**Fermi velocity, volume per atom and density in elemental crystals**

For 9 elemental crystals, the Fermi velocity, volume per atom and density were calculated with PBE+D3 using CP2K, and the results are collected in the following table.

| crystal | structure | mean Fermi velocity (×10⁵ m/s) | volume per atom (Å³) | density (g/cm³) |
|---|---|---|---|---|
| Ca | bcc | 3.70 | 44.2 | 1.51 |
| Mg | R-3m | 11.72 | 22.8 | 1.77 |
| Al | fcc | 14.93 | 16.0 | 2.79 |
| Se | Pm-3m | 16.14 | 22.3 | 5.88 |
| In | Cmce | 6.70 | 29.8 | 6.41 |
| In | bcc | 14.13 | 27.1 | 7.04 |
| In | I4/mmm | 14.74 | 26.7 | 7.14 |
| Sb | bcc | 14.42 | 27.1 | 7.45 |
| Lu | hcp | 3.27 | 27.7 | 10.49 |

The highest Fermi velocity in the table belongs to Se (16.14 ×10⁵ m/s), while Lu has the lowest (3.27 ×10⁵ m/s). As a rule, though not without exceptions, the crystals whose volume per atom is larger are those whose Fermi velocity is lower. Not every pair follows this rule. With 27.1 Å³ against 22.8 Å³, Sb has a larger volume per atom than Mg, but its Fermi velocity is higher: 14.42 ×10⁵ m/s compared with 11.72 ×10⁵ m/s.